## Calculated density of states near the Fermi level and net spin moment per atom of crystals that contain platinum

For 10 crystals that contain platinum, the table gives the density of states near the Fermi level and net spin moment per atom. These are calculated values, obtained with LDA in the unnamed code.

```
crystal             DOS within 0.2 eV of the Fermi level (states/eV per atom)  net moment per atom (μB)
Mn4Co3Pt (P4/mmm)                                                        1.01                      2.04
FePt (CsCl type)                                                         1.48                      1.65
MnFe3NiPt (P3m1)                                                         1.21                      1.56
Fe3NiPtRu (P3m1)                                                         1.26                      1.09
CoPt (R-3m)                                                              1.05                      1.04
MnPtGe (P6_3/mmc)                                                        0.69                      1.03
MnPt3 (Cu3Au type)                                                       0.89                      1.03
VPt3 (Cu3Au type)                                                        1.06                      0.31
CoNiPt2Si2 (R-3m)                                                        0.77                      0.30
MnCoNi3Pt3 (P-4m2)                                                       1.43                      0.00
```

We find no clear connection between the density of states near the Fermi level and the net spin moment per atom of these crystals.